Calculated electron affinity, band gap and ionisation energy of films that contain antimony

Below are the electron affinity, band gap and ionisation energy of 10 films that contain antimony, all calculated in VASP at the r2SCAN level. Before these calculations, the structures were relaxed using PBEsol.

```
crystal           crystal structure                    film  electron affinity (eV)  band gap (eV)  ionisation energy (eV)
Ga2InSbP2(100)                I-4m2                   8.2 Å                     4.0          0.920                     4.9
InBSbN(11-20)                  P3m1                   3.6 Å                     3.6          1.003                     4.6
LuNiSb(110)            half-Heusler                   4.4 Å                     3.3          0.246                     3.5
Sb4Te5Se(010)                  C2/m                   8.5 Å                     4.1          0.759                     4.9
Mg4Sb2O(001)                 I4/mmm                  21.6 Å                     4.2          0.147                     4.4
Sb2AsS2(110)                   C2/m                  11.0 Å                     4.7          0.465                     5.2
PtSb2(001)                     Pa-3                   6.5 Å                     4.5          0.258                     4.7
Al2B3SbN6(11-20)                  –  8 Å, Sb at the surface                     2.4          2.988                     5.4
In2SbAs(010)                     Cm                  13.4 Å                     4.0          0.870                     4.9
AlInB2Sb4(010)                   Cm                  10.1 Å                     4.4          0.230                     4.6
```

The band gap mostly rises with the ionisation energy: a higher ionisation energy tends to come with a larger band gap. Compare Sb2AsS2(110) and InBSbN(11-20): the ionisation energy is 5.2 eV against 4.6 eV, so higher for Sb2AsS2(110), but the band gap of Sb2AsS2(110), 0.465 eV, is smaller than the 1.003 eV of InBSbN(11-20).